# Films with (11-20) faces, computed minimum direct gap and mean nearest-neighbour distance

The following table contains the minimum direct gap and mean nearest-neighbour distance of 9 films with (11-20) faces. All values are calculated, using BLYP in SIESTA.

| crystal | crystal structure | film | minimum direct gap (eV) | mean nearest-neighbour distance (Å) |
|---|---|---|---|---|
| CdHgTeSe(11-20) | – | 9 Å, Se at the surface | 0.771 | 2.748 |
| WO3(11-20) | P6/mmm | 8.6 Å | 0.702 | 1.944 |
| HgCdTe2(11-20) | – | 9 Å, Te at the surface | 0.915 | 2.856 |
| Al2PN(11-20) | P3m1 | 7.0 Å | 1.510 | 1.997 |
| Cd2TeS(11-20) | – | 8 Å, Te at the surface | 1.829 | 2.648 |
| CdS(11-20) | – | 8 Å, S at the surface | 1.874 | 2.546 |
| CdHgTeS(11-20) | – | 9 Å, S at the surface | 0.690 | 2.665 |
| Li4CdP2(11-20) | R-3m | 8.7 Å | 1.172 | 2.476 |
| Cd2SeS(11-20) | – | 8 Å, Se at the surface | 1.801 | 2.602 |

- The largest minimum direct gap in the table belongs to CdS(11-20), at 1.874 eV. The smallest belongs to CdHgTeS(11-20), at 0.690 eV.
- For these crystals, knowing the mean nearest-neighbour distance gives little indication of the minimum direct gap.
- A similar mean nearest-neighbour distance does not imply a similar minimum direct gap: Cd2TeS(11-20) (2.648 Å) and CdHgTeS(11-20) (2.665 Å) have values of the minimum direct gap of 1.829 eV and 0.690 eV.
- The mean minimum direct gap is 0.792 eV among the 3 crystals that contain mercury and 1.481 eV among those that do not.